Computed volume per atom, elastic constant C33, Debye temperature and shear modulus for crystals that contain oxygen

For 14 crystals that contain oxygen, we calculated the volume per atom, elastic constant C33, Debye temperature and shear modulus with SevenNet-0, using SevenNet. The results are collected in the table below.

<table>
<tr><th>crystal</th><th>volume per atom (Å³)</th><th>C33 (GPa)</th><th>elastic Debye temperature (K)</th><th>shear modulus (GPa)</th></tr>
<tr><td>NaCu3O2 (R-3m)</td><td>14.7</td><td>70</td><td>120.7</td><td>3.49</td></tr>
<tr><td>KBa4Sb3O (I4/mcm)</td><td>37.3</td><td>34</td><td>138.1</td><td>9.25</td></tr>
<tr><td>YAgSO (R3m)</td><td>17.6</td><td>71</td><td>228.7</td><td>18.07</td></tr>
<tr><td>MgZn4O5 (R3m)</td><td>12.4</td><td>210</td><td>406.2</td><td>38.55</td></tr>
<tr><td>Li2Ta2PbO7 (I4/mmm)</td><td>12.3</td><td>91</td><td>423.1</td><td>68.36</td></tr>
<tr><td>ScIn3O6 (R3)</td><td>13.0</td><td>197</td><td>428.7</td><td>56.43</td></tr>
<tr><td>Na2FeCoO4 (P-3m1)</td><td>10.9</td><td>173</td><td>444.1</td><td>37.29</td></tr>
<tr><td>TiSnSO2 (P4/mmm)</td><td>15.0</td><td>129</td><td>472.9</td><td>63.32</td></tr>
<tr><td>Sr2HfSnO6 (P4/m)</td><td>13.9</td><td>309</td><td>486.4</td><td>84.89</td></tr>
<tr><td>SnO2 (rutile)</td><td>12.6</td><td>340</td><td>488.5</td><td>77.36</td></tr>
<tr><td>Ni3SO6 (R3)</td><td>9.3</td><td>230</td><td>555.9</td><td>66.60</td></tr>
<tr><td>Mg4SiGeO8 (P3m1)</td><td>11.1</td><td>305</td><td>593.2</td><td>55.48</td></tr>
<tr><td>TiO2 (P4_2/mnm)</td><td>10.7</td><td>439</td><td>715.7</td><td>92.82</td></tr>
<tr><td>ScAlO3 (R3m)</td><td>10.6</td><td>297</td><td>735.1</td><td>88.55</td></tr>
</table>

Crystals with a higher shear modulus tend to have a higher Debye temperature as well, although the trend is not strict. Compared with Mg4SiGeO8, Li2Ta2PbO7 has a higher shear modulus (68.36 GPa versus 55.48 GPa) but a Debye temperature that is lower (423.1 K versus 593.2 K), contrary to the general tendency. Of all entries, TiO2 shows the highest shear modulus and NaCu3O2 the lowest, at 92.82 GPa and 3.49 GPa respectively. The 3 crystals that contain tin have a mean shear modulus of 75.19 GPa, the others one of 48.63 GPa.